For 10 crystals that contain tellurium, the band gaps were calculated with OFR2 in VASP. The results are given below. Geometries come from a prior relaxation with HSE06. No calculation is needed for the mean atomic mass, which is fixed by the formula.

```
crystal             band gap (eV)  mean atomic mass (u)
ZnCu2SiTe4 (I-42m)            0.4                    91
AlGa3Ag4Te8 (C2)              0.6                   106
Ga2Te3 (Cc)                   0.8                   104
Ga4Te5Se (P1)                 1.0                   100
Zn6Te5S (P31m)                1.2                    89
Ga2TeSe2 (P1)                 1.3                    85
ZnTe (wurtzite)               1.4                    96
Ga2Te2Se (Cc)                 1.4                    95
Zn6TeS5 (P31m)                1.8                    57
Zn3TeS2 (Cmc2_1)              1.9                    65
```

At 1.9 eV, the band gap of Zn3TeS2 is the largest in the set. The band gap of ZnCu2SiTe4, 0.4 eV, is the smallest. The band gap mostly decreases as the mean atomic mass increases, with some exceptions. One exception is Ga4Te5Se compared with ZnCu2SiTe4. Its mean atomic mass of 100 u exceeds the 91 u of ZnCu2SiTe4, while its band gap of 1.0 eV is larger than the 0.4 eV of ZnCu2SiTe4. Likewise, ZnTe has a higher mean atomic mass than Zn6Te5S (96 u and 89 u), while its band gap of 1.4 eV is larger than the 1.2 eV found for Zn6Te5S. Splitting the table, the 3 crystals that contain sulfur give a mean band gap of 1.6 eV and the others a mean of 1.0 eV.